# Computed density of states near the Fermi level and minimum optical phonon frequency for crystals of three elements

We ran optB88-vdW in CP2K on 15 crystals of three elements. What came out is the density of states near the Fermi level and minimum optical phonon frequency you see in the table.

| crystal | DOS within 0.2 eV of the Fermi level (states/eV per atom) | min. optical phonon at Γ (cm⁻¹) |
|---|---|---|
| Si4GeC3 (P-43m) | 0.10 | 218 |
| Li2AlAg (F-43m) | 0.33 | 169 |
| TaNbC2 (P-6m2) | 0.40 | 149 |
| Ti3TlC (Pm-3m) | 0.87 | 139 |
| ReTeS (R3m) | 0.93 | 112 |
| Ti3Te5Se (R3) | 0.50 | 88 |
| Ga2PN (P3m1) | 0.09 | 84 |
| ReMoTe4 (Cm) | 0.44 | 82 |
| LuNi2Si2 (I4/mmm) | 0.60 | 69 |
| Sc2AgAu (Heusler) | 0.81 | 61 |
| HfTeSe (C2/m) | 0.08 | 55 |
| PtSnTe4 (P-3m1) | 0.51 | 29 |
| Ga2TeSe2 (R3m) | 0.32 | −60 |
| Cd4Te3S (Pm-3m) | 0.48 | −79 |
| LiCuH2 (P4/mmm) | 0.06 | −408 |

In this set of crystals, the density of states near the Fermi level and the minimum optical phonon frequency don't show a clear connection. The table lists phonon frequencies. A negative number in it is really an imaginary frequency. And an imaginary frequency means the structure isn't stable in this form.